The table lists the electron affinity and ionisation energy of 12 films that contain magnesium, calculated with PBE in CP2K. The calculations used structures relaxed at the PBEsol level.

| crystal | crystal structure | film | electron affinity (eV) | ionisation energy (eV) |
|---|---|---|---|---|
| Mg5Zn2O7(110) | – | 10 Å, Zn at the surface | 4.6 | 5.82 |
| MgZnO2(11-20) | R-3m | 9.0 Å | 3.8 | 4.86 |
| MgZnSe2(11-20) | P3m1 | 6.1 Å | 3.5 | 5.99 |
| Mg3Zn5Sn2O10(11-20) | – | 8 Å, Sn at the surface | 3.4 | 5.29 |
| Mg3Zn2O5(110) | I4/mmm | 4.2 Å | 2.9 | 5.06 |
| La2MgTiO6(11-20) | R-3 | 11.1 Å | 2.8 | 6.00 |
| Mg2Si(111) | antifluorite | 11.0 Å | 2.6 | 3.31 |
| MgO(10-10) | wurtzite | 5.7 Å | 2.6 | 5.37 |
| CaMgSi(001) | Pnma | 12.4 Å | 2.5 | 2.64 |
| CaMgTe2(11-20) | P3m1 | 7.1 Å | 2.4 | 4.62 |
| Mg4ZnO5(110) | I4/m | 14.2 Å | 2.3 | 4.74 |
| KLi3Mg4N4(101) | – | 12 Å, K at the surface | 1.4 | 1.40 |

In most cases the electron affinity is larger where the ionisation energy is higher. Compared with MgZnO2(11-20), La2MgTiO6(11-20) has a higher ionisation energy (6.00 eV against 4.86 eV), while its electron affinity is smaller (2.8 eV against 3.8 eV). A second exception is MgO(10-10) against Mg3Zn2O5(110): the ionisation energy of MgO(10-10) is higher (5.37 eV against 5.06 eV), yet its electron affinity is smaller (2.6 eV against 2.9 eV).